### Mean nearest-neighbour distance, net spin moment per atom and band gap of crystals of space group R-3c

The table below lists the mean nearest-neighbour distance, net spin moment per atom and band gap of 8 crystals of space group R-3c, all calculated with r2SCAN in VASP.

| crystal | mean nearest-neighbour distance (Å) | net moment per atom (μB) | band gap (eV) |
|---|---|---|---|
| V2O3 | 1.97 | 0.80 | 0.0 |
| ScNiO3 | 1.94 | 0.20 | 0.0 |
| CoF3 | 1.91 | 1.00 | 0.0 |
| LaCrSe3 | 2.62 | 0.00 | 0.2 |
| LaCrS3 | 2.49 | 0.00 | 0.7 |
| CrF3 | 1.91 | 0.75 | 2.3 |
| LaCrO3 | 2.06 | 0.00 | 2.4 |
| Cr2O3 | 1.97 | 0.00 | 2.5 |

In most cases, the crystals with a larger net spin moment per atom show a smaller band gap. Exceptions exist. For CrF3, the net spin moment per atom is 0.75 μB and the band gap 2.3 eV, for LaCrSe3 they are 0.00 μB and 0.2 eV, so the net spin moment per atom of CrF3 is larger while its band gap is larger. Moving one element down its group gives the series LaCrO3 2.4 eV, LaCrS3 0.7 eV, LaCrSe3 0.2 eV. The band gap decreases at each step. A mean band gap of 1.6 eV applies to the 5 crystals that contain chromium, against 0.0 eV for all other entries.